Calculated values: volume per atom and band gap of crystals of space group P2

For 10 crystals of space group P2 I calculated volume per atom and band gap with LDA. The runs were done in VASP, and the results are in the table.

| crystal | volume per atom (Å³) | band gap (eV) |
|---|---|---|
| TeSe | 27.330 | 0.0 |
| AlSiGeO6 | 15.657 | 0.0 |
| CdCuW2O8 | 11.318 | 0.0 |
| Hf2Ti2CN | 13.891 | 0.0 |
| NbIn2SbO8 | 11.808 | 2.6 |
| ZnCdW2O8 | 11.425 | 2.8 |
| NaInW2O8 | 11.807 | 3.0 |
| Hf2TiSnO8 | 12.965 | 3.1 |
| HfSiGeO6 | 17.689 | 4.4 |
| ZrHfSiO6 | 20.328 | 4.5 |

CdCuW2O8 and ZnCdW2O8 have nearly the same volume per atom (11.318 Å³ and 11.425 Å³) but clearly different band gap (0.0 eV and 2.8 eV). I see no consistent connection between volume per atom and band gap in these data. Splitting the table, the 4 crystals that contain hafnium average 3.0 eV in band gap, against 1.4 eV for all others.

Calculations of this kind don't show whether all of these crystals can be made. Some of them exist only on paper.